Maximum atomic spin moment, maximum gap near the Fermi level, change in volume per atom and distance to the site's neighbours of point defects in crystals that contain zirconium

For 6 point defects in crystals that contain zirconium, the maximum atomic spin moment, maximum gap near the Fermi level, change in volume per atom and distance to the site's neighbours were calculated with PBE, using VASP. The results are given in the following table.

```
crystal    crystal structure                      defect  max. spin moment of an atom (μB)  max. gap near the Fermi level (eV)  change in volume (%)  mean distance to neighbours (Å)
ZrSiO4                I4_1/a  Nb-doped, cell of 24 atoms                               0.8                                 2.7                  −1.2                           2.1949
ZrO2                P4_2/nmc                     6.25% N                               0.4                                 2.7                   0.7                           2.0944
SrZrO3      cubic perovskite                     8.33% N                               0.4                                 2.8                   0.9                           2.1005
ZrCdB2O6                 R-3  Zn-doped, cell of 40 atoms                               0.1                                 3.5                   1.6                           1.9179
Li2ZrWO6                  R3                     16.7% N                               0.5                                 1.8                   2.0                           2.2289
Zr2HfTiO8              P-42m                     12.5% N                               0.5                                 1.4                   2.3                           2.1590
```

As a tendency, the crystals whose maximum atomic spin moment is larger also show a larger distance to the site's neighbours. Nb-doped ZrSiO4 and Li2ZrWO6 with 16.7% N do not follow the tendency. The maximum atomic spin moment is 0.8 μB for Nb-doped ZrSiO4 and 0.5 μB for Li2ZrWO6 with 16.7% N, so larger for Nb-doped ZrSiO4, while the distance to the site's neighbours of Nb-doped ZrSiO4 (2.1949 Å) is smaller than that of Li2ZrWO6 with 16.7% N (2.2289 Å). The maximum atomic spin moment ranges from 0.1 μB for Zn-doped ZrCdB2O6 to 0.8 μB for Nb-doped ZrSiO4.